## Results for crystals of space group I4_1/amd: volume per atom and density

Collected below are the volume per atom and density of 9 crystals of space group I4_1/amd, obtained from r2SCAN calculations carried out with the unnamed plane-wave code. Strictly speaking, the mean atomic mass is not an outcome of the calculations but a consequence of the composition given by the formula.

| crystal | volume per atom (Å³) | density (g/cm³) | mean atomic mass (u) |
|---|---|---|---|
| Sb | 29.09 | 6.95 | 121.76 |
| TiO2 | 11.41 | 3.87 | 26.62 |
| Se | 24.29 | 5.40 | 78.97 |
| W | 17.35 | 17.59 | 183.84 |
| Cd | 24.38 | 7.66 | 112.41 |
| Fe | 13.09 | 7.08 | 55.84 |
| As2S | 19.97 | 5.04 | 60.63 |
| Co | 10.90 | 8.97 | 58.93 |
| V | 13.70 | 6.17 | 50.94 |

Broadly speaking, mean atomic mass and volume per atom move together: the crystals whose mean atomic mass is higher mostly show a larger volume per atom. The tendency is not without exceptions. Thus W has a higher mean atomic mass than Se (183.84 u against 78.97 u), yet its volume per atom is smaller: 17.35 Å³ compared with 24.29 Å³. In the case of Co and V, the trend fails as well. With 58.93 u, the mean atomic mass of Co is higher than that of V (50.94 u), whereas the volume per atom of Co, at 10.90 Å³, is smaller than the 13.70 Å³ of V.